Defect formation energy and outward shift of the neighbours of point defects in crystals that contain oxygen

We ran SevenNet-0+D3(BJ) calculations in SevenNet 0.13.0 for 6 point defects in crystals that contain oxygen and report their defect formation energy and outward shift of the neighbours in the following table.

| crystal | crystal structure | defect | defect formation energy (eV) | mean outward shift of neighbours (Å) |
|---|---|---|---|---|
| Sc3Zn2InO8 | Cm | Sc vacancy (site 1 of 3), cell of 27 atoms | 12.5 | 0.2 |
| HfSnO4 | Cmmm | Sn vacancy, −0.75% biaxial strain in the (001) plane, cell of 23 atoms | 11.1 | 0.3 |
| KTaO3 | cubic perovskite | Ta vacancy, cell of 34 atoms | 17.3 | 0.1 |
| Hf2SiGeO8 | I-4 | O vacancy (next to 1 Ge), cell of 23 atoms | 4.3 | −0.4 |
| CuRhO2 | R-3m | Cu-on-Rh antisite, cell of 28 atoms | 0.0 | 0.0 |
| MgSiO3 | C2/m | Mg vacancy, cell of 29 atoms | 7.8 | 0.0 |

At the top of the range in defect formation energy sits the Ta vacancy in KTaO3 with 17.3 eV, and at the bottom the Cu-on-Rh antisite in CuRhO2 with 0.0 eV. The defect formation energy and the outward shift of the neighbours broadly follow each other in this table: where one is higher, the other is mostly larger. Compare the Ta vacancy in KTaO3 and the Sn vacancy in HfSnO4: the Ta vacancy in KTaO3 has a higher defect formation energy, 17.3 eV against 11.1 eV, and still its outward shift of the neighbours of 0.1 Å is smaller than the 0.3 Å of the Sn vacancy in HfSnO4.